The table lists density and volume per atom for 7 crystals of two elements, calculated with r2SCAN+SOC in the unnamed plane-wave code.

```
crystal	structure	density (g/cm³)	volume per atom (Å³)
RuPb2	P4/mmm	11.9	24.07
PdTe2	Pa-3	8.1	24.73
In2S3	Imm2	4.0	26.76
In3Ni2	P-3m1	8.7	17.59
AuPt	P4/mmm	20.0	16.25
Ta2N	P-31m	15.7	13.27
PdS2	Pa-3	5.4	17.34
```

The density of AuPt, 20.0 g/cm³, is the highest in the table. That of In2S3, 4.0 g/cm³, is the lowest. The table shows a tendency toward a lower density in crystals with a larger volume per atom. Against the tendency: volume per atom 24.07 Å³ for RuPb2 and 17.34 Å³ for PdS2, density 11.9 g/cm³ and 5.4 g/cm³. The density of RuPb2 is thus higher despite its larger volume per atom. RuPb2 takes up more volume per atom than PdS2 yet has the higher density. With density equal to mean atomic mass over volume per atom, the explanation is the heavier atoms of RuPb2, 171.8 u on average against 56.8 u.